Computed maximum gap near the Fermi level and substitution energy across point defects in crystals that contain gallium

Below are 14 point defects in crystals that contain gallium with their maximum gap near the Fermi level and substitution energy. All values were calculated in the unnamed plane-wave code at the r2SCAN level.

```
crystal      crystal structure                      defect  max. gap near the Fermi level (eV)  substitution energy (eV)
GaBO3                     R-3c  Cd-doped, cell of 40 atoms                                3.41                     8.604
GaInO3                      Cm  As-doped, cell of 30 atoms                                0.92                     5.203
AlGa3P4                  P-43m  Sn-doped, cell of 32 atoms                                1.72                     2.159
AlGa5As3P3                  Pm  Si-doped, cell of 24 atoms                                1.25                     1.923
ScGa2InO6                   R3  Al-doped, cell of 40 atoms                                3.49                     1.685
GaAgTe2                  I-42d  Ge-doped, cell of 32 atoms                                0.26                     1.538
GaB5As6                     Cm  Ge-doped, cell of 36 atoms                                0.50                     0.726
GaCuSiSe4                  I-4  Zn-doped, cell of 35 atoms                                1.96                     0.589
AlGa3In2As6               P3m1  Mg-doped, cell of 48 atoms                                0.35                     0.549
AlGa5N6                     Cm  Si-doped, cell of 48 atoms                                2.74                     0.474
Ga5As4P                     Cm  In-doped, cell of 30 atoms                                1.10                     0.331
Ga2InAs2P                 P3m1  Zn-doped, cell of 24 atoms                                0.59                     0.205
Al3Ga4Sb7                   Cm  As-doped, cell of 42 atoms                                1.00                    -0.560
Ga2S3                     P6_1  Al-doped, cell of 30 atoms                                2.37                    -1.067
```

In this table the substitution energy and the maximum gap near the Fermi level show no clear relation. Neutral defects only, with energies taken relative to the pure elements as the source and sink of atoms.